For 13 crystals of four elements, the table reports density, volume per atom and net spin moment per atom as obtained from calculations with PBEsol. These calculations were carried out in GPAW.

| crystal | density (g/cm³) | volume per atom (Å³) | net moment per atom (μB) |
|---|---|---|---|
| TiCrCuTe4 (Ima2) | 6.55 | 24.415 | 0.417 |
| BaMnAsF (P4/nmm) | 5.79 | 20.517 | 0.000 |
| Ba2FeHgO4 (P4/mmm) | 6.82 | 18.110 | 0.403 |
| Li2FeP2S6 (P312) | 2.71 | 18.022 | 0.364 |
| K2CuWF6 (Fm-3m) | 4.87 | 15.003 | 0.300 |
| ZrMn2Ru4Mo (R-3m) | 10.09 | 14.430 | 0.995 |
| MnNiRhSn (F-43m) | 9.75 | 14.271 | 1.048 |
| Fe6Si3Ge2Sn (P3m1) | 6.92 | 13.668 | 0.528 |
| Ba2TaFeO6 (P4/mmm) | 7.61 | 13.261 | 0.403 |
| Ba2NiWO6 (Fm-3m) | 7.89 | 12.906 | 0.200 |
| FeCo3Cu3Mo (P-4m2) | 9.47 | 11.377 | 0.562 |
| Sr2TiMnO6 (Fm-3m) | 5.49 | 11.310 | 0.300 |
| HfTi2VO8 (Pmmm) | 5.79 | 10.821 | 0.083 |

The density ranges from 2.71 g/cm³ for Li2FeP2S6 to 10.09 g/cm³ for ZrMn2Ru4Mo. Crystals with a larger net spin moment per atom tend to have a higher density.

TiCrCuTe4 runs against this tendency when compared with Ba2NiWO6. Its net spin moment per atom is larger, with 0.417 μB as opposed to 0.200 μB. Its density, however, is lower, with 6.55 g/cm³ as opposed to 7.89 g/cm³. The comparison of Li2FeP2S6 with BaMnAsF gives a further counterexample. Although Li2FeP2S6 has a larger net spin moment per atom than BaMnAsF (0.364 μB against 0.000 μB), its density is lower (2.71 g/cm³ against 5.79 g/cm³).